Survey of point defects in crystals that contain aluminium: change in volume per atom and distance to the site's neighbours

This table gives calculated change in volume per atom and distance to the site's neighbours for 19 point defects in crystals that contain aluminium. The method is r2SCAN, and the program is VASP.

| crystal | crystal structure | defect | change in volume (%) | mean distance to neighbours (Å) |
|---|---|---|---|---|
| InAlN2 | R3m | Zn-doped, cell of 28 atoms | -2.26 | 2.014 |
| Al3GaSb4 | R3m | Si-doped, cell of 32 atoms | -1.59 | 2.465 |
| Al5Co2 | P6_3/mmc | Ni-doped, cell of 28 atoms | -1.38 | 2.727 |
| AlIn5As4P2 | Pmm2 | Si-doped, cell of 24 atoms | -1.33 | 2.390 |
| AlIn3O6 | R3 | 8.33% Ge | -0.94 | 1.968 |
| ZrAl3 | I4/mmm | 8.33% Zn | -0.28 | 2.914 |
| Al4CuRu | P4/mmm | 6.25% Zn | -0.03 | 2.755 |
| AlGa3In4N8 | P3m1 | Sn-doped, cell of 48 atoms | 0.30 | 2.074 |
| AlAgAs2P2 | C2 | Se-doped, cell of 24 atoms | 0.31 | 2.686 |
| AlGaIn2Sb4 | P-4m2 | Si-doped, cell of 32 atoms | 0.37 | 2.654 |
| NbAl10W | P312 | 2.5% Cd | 1.03 | 2.869 |
| TiAlRu2 | Heusler | 25% Nb | 2.18 | 2.643 |
| Al2Ga3InN6 | Pm | Sc-doped, cell of 24 atoms | 2.90 | 2.068 |
| AlBN2 | P-4m2 | In-doped, cell of 32 atoms | 3.04 | 2.033 |
| GaAlN2 | P3m1 | 4.17% Si | 3.24 | 2.242 |
| ZrAlMoN3 | I4mm | 6.67% S | 3.62 | 2.435 |
| AlInCdO4 | Imma | P-doped, cell of 28 atoms | 4.00 | 2.413 |
| K2NaAlF6 | Fm-3m | Pb-doped, cell of 40 atoms | 9.68 | 2.417 |
| AlHO2 | Pa-3 | P-doped, cell of 32 atoms | 13.64 | 1.758 |

For these crystals, the distance to the site's neighbours and the change in volume per atom appear unrelated.